Calculated minimum direct gaps for crystals that contain tin

Calculated data: minimum direct gaps of 10 crystals that contain tin. Method: G0W0@r2SCAN. Program: VASP 6.6.1. Geometries were not relaxed here. They were taken from a relaxation with HSE06. Mean atomic mass does not depend on the calculations. The formula fixes it.

| crystal | structure | mean atomic mass (u) | minimum direct gap (eV) |
|---|---|---|---|
| Li8SiSnO8 | Amm2 | 18.4 | 6.422 |
| Ca2SnO4 | I4/mmm | 37.6 | 5.540 |
| Si5SnN8 | Pm | 26.5 | 5.287 |
| SrSnO3 | Pnma | 50.9 | 4.020 |
| CsSnI3 | Cmcm | 126.5 | 3.023 |
| CdSnO3 | R-3 | 55.8 | 2.806 |
| SnO2 | Pa-3 | 50.2 | 2.748 |
| Cd4SiSnO8 | P2/m | 51.7 | 2.046 |
| SnS | Pnma | 75.4 | 1.824 |
| SiSn | P6_3mc | 73.4 | 1.015 |

Mean atomic mass and minimum direct gap tend to move in opposite directions. Where the mean atomic mass is higher, the minimum direct gap is mostly smaller. CsSnI3 goes against this: its mean atomic mass is higher than that of Cd4SiSnO8 (126.5 u against 51.7 u), yet its minimum direct gap is larger (3.023 eV against 2.046 eV). The minimum direct gap of Li8SiSnO8 is 6.422 eV, the largest here. The minimum direct gap of SiSn is 1.015 eV, the smallest here.